**C-axis Drude plasma energy, transverse speed of sound and basal-plane product of resistivity and mean free path for crystals that contain palladium**

Calculations with PBE in VASP 6.6.1 gave the c-axis Drude plasma energy, transverse speed of sound and basal-plane product of resistivity and mean free path shown here. The table contains 8 crystals that contain palladium.

| crystal | structure | c-axis Drude plasma energy (eV) | transverse speed of sound (km/s) | basal-plane product of resistivity and mean free path (×10⁻¹⁶ Ω m²) |
|---|---|---|---|---|
| AuPd | P4/mmm | 5.9 | 1.62 | 8.702 |
| PdPt | P4/mmm | 7.1 | 1.89 | 4.159 |
| AgPd | P4/mmm | 6.2 | 1.90 | 8.764 |
| ZnPd | P4/mmm | 8.7 | 2.26 | 15.344 |
| MnPd | P4/mmm | 7.0 | 2.40 | 14.149 |
| PdIr | P4/mmm | 7.3 | 2.62 | 5.070 |
| CoNiPd | P3m1 | 5.4 | 2.87 | 5.241 |
| PdRu | P4/mmm | 7.8 | 3.06 | 4.582 |

These data show no clear dependence of the c-axis Drude plasma energy on the transverse speed of sound. PdRu has the highest transverse speed of sound, with 3.06 km/s. AuPd has the lowest, with 1.62 km/s.